For 13 crystals of three elements, the minimum direct gaps were calculated with B3LYP in VASP and are given in the table. All crystal structures had previously been relaxed using PBEsol. The mean atomic mass is given by the composition and needs no calculation.

| crystal | structure | minimum direct gap (eV) | mean atomic mass (u) |
|---|---|---|---|
| CdHg2Te3 | P3m1 | 0.408 | 149 |
| Au4NF | P-43m | 1.104 | 137 |
| CaCd2As2 | P-3m1 | 1.518 | 83 |
| Zn4PbSe5 | R3m | 2.191 | 86 |
| Zn2SeS | P3m1 | 3.046 | 60 |
| ScAlN2 | P3m1 | 3.334 | 25 |
| Na2HgO2 | I4/mmm | 3.469 | 56 |
| BaTiO3 | cubic perovskite | 3.602 | 47 |
| Mg2SnO4 | I-42d | 4.165 | 33 |
| Ca2FeH6 | Fm-3m | 4.219 | 16 |
| ScAlN2 | R-3m | 4.333 | 25 |
| ZrHf3O8 | Cmmm | 5.759 | 63 |
| ScAlO3 | R3c | 7.022 | 24 |

Crystals with a higher mean atomic mass tend to have a smaller minimum direct gap. The tendency does not hold for ZrHf3O8 and ScAlN2 (P3m1). Although ZrHf3O8 has a higher mean atomic mass, 63 u against 25 u, its minimum direct gap of 5.759 eV is larger than the 3.334 eV of ScAlN2 (P3m1). The 5 crystals that contain oxygen have a mean minimum direct gap of 4.803 eV. The others have a mean minimum direct gap of 2.519 eV.